### Computed density and lattice parameter a for crystals with the spinel structure

Calculated with rigid-ion Morse in LAMMPS, the density and lattice parameter a of 7 crystals with the spinel structure are collected in the table below. From the formula alone follows the mean atomic mass, which is therefore not a calculated quantity.

\begin{tabular}{lrrr}
\hline
crystal & density (g/cm³) & a (Å) & mean atomic mass (u) \\
\hline
Al2NiO4 & 4.474 & 8.0644 & 25.2 \\
ZnAl2O4 & 4.665 & 8.0521 & 26.2 \\
CaCr2O4 & 4.058 & 8.7986 & 29.7 \\
MnCr2O4 & 4.808 & 8.5085 & 31.8 \\
Cr2NiO4 & 5.122 & 8.3771 & 32.4 \\
TiNi2O4 & 5.148 & 8.3949 & 32.7 \\
Zn2GeO4 & 6.315 & 8.2545 & 38.2 \\
\hline
\end{tabular}

Among these crystals, Zn2GeO4 has the highest density, at 6.315 g/cm³, while CaCr2O4 has the lowest, at 4.058 g/cm³. In general, a higher density goes with a higher mean atomic mass in this table. Compare Al2NiO4 and CaCr2O4. Although the density of Al2NiO4 is higher (4.474 g/cm³ against 4.058 g/cm³), its mean atomic mass (25.2 u) is lower than the 29.7 u of CaCr2O4. For CaCr2O4, the volume per atom is 12.2 Å³, while for Al2NiO4 it is 9.4 Å³. That difference makes CaCr2O4 the less dense of the two despite its heavier atoms.